Table of effective electron mass and mean nearest-neighbour distance for crystals of four elements

Using the unnamed code at the r2SCAN level, the effective electron mass and mean nearest-neighbour distance were obtained for 12 crystals of four elements. They are listed below.

```
crystal     structure  electron mass (mₑ)  mean nearest-neighbour distance (Å)
Cs2PtH3F3        Fmm2                1.61                               2.0695
SrTiAl2O6      P4/mmm                0.99                               1.9592
ZrSi4GeN8          Pm                0.92                               1.7586
LuYNi2Sb2       P-4m2                0.72                               2.7131
V4Fe4Bi3As      P-43m                0.69                               2.4739
ScAlInN3         P3m1                0.68                               2.1756
Lu6AlGaO12        R-3                0.45                               2.0316
AlGaSiO5           Pc                0.42                               1.7100
Mg2Zn3CdO6         R3                0.25                               1.9820
MgIn4CdO8       F-43m                0.24                               2.1325
ZnGaCuS3           Cm                0.18                               2.2809
ZnBeTeSe         P3m1                0.18                               2.3464
```

No consistent trend connects the mean nearest-neighbour distance with the effective electron mass in the table. Cs2PtH3F3 and Lu6AlGaO12 have nearly the same mean nearest-neighbour distance (2.0695 Å and 2.0316 Å) but clearly different effective electron masses (1.61 mₑ and 0.45 mₑ). The largest mean nearest-neighbour distance belongs to LuYNi2Sb2 (2.7131 Å) and the smallest to AlGaSiO5 (1.7100 Å).